### Table of band gap and volume per atom: crystals of space group Fm-3m

The table lists the band gap and volume per atom of 11 crystals of space group Fm-3m, calculated with LDA in SIESTA 5.4.2.

| crystal | band gap (eV) | volume per atom (Å³) |
|---|---|---|
| Ba2ScTaO6 | 3.0 | 13.417 |
| Ba2TiSnO6 | 2.9 | 13.050 |
| Ba2MgWO6 | 2.8 | 12.841 |
| Ca2TiSiO6 | 2.5 | 9.888 |
| Sr2HfTiO6 | 2.5 | 12.447 |
| Ba2HfTiO6 | 2.4 | 13.093 |
| Ba2CaMoO6 | 2.0 | 14.137 |
| BaSrTi2O6 | 1.8 | 11.926 |
| Ba2ZrTaO6 | 0.0 | 13.755 |
| NbAg3 | 0.0 | 16.392 |
| V3Cr | 0.0 | 12.110 |

The largest volume per atom in the table belongs to NbAg3, at 16.392 Å³, and the smallest to Ca2TiSiO6, at 9.888 Å³. In this table, the volume per atom and the band gap show no clear relation. For BaSrTi2O6, the volume per atom is 11.926 Å³ and the band gap 1.8 eV. For V3Cr, these are 12.110 Å³ and 0.0 eV, close in the first but not in the second.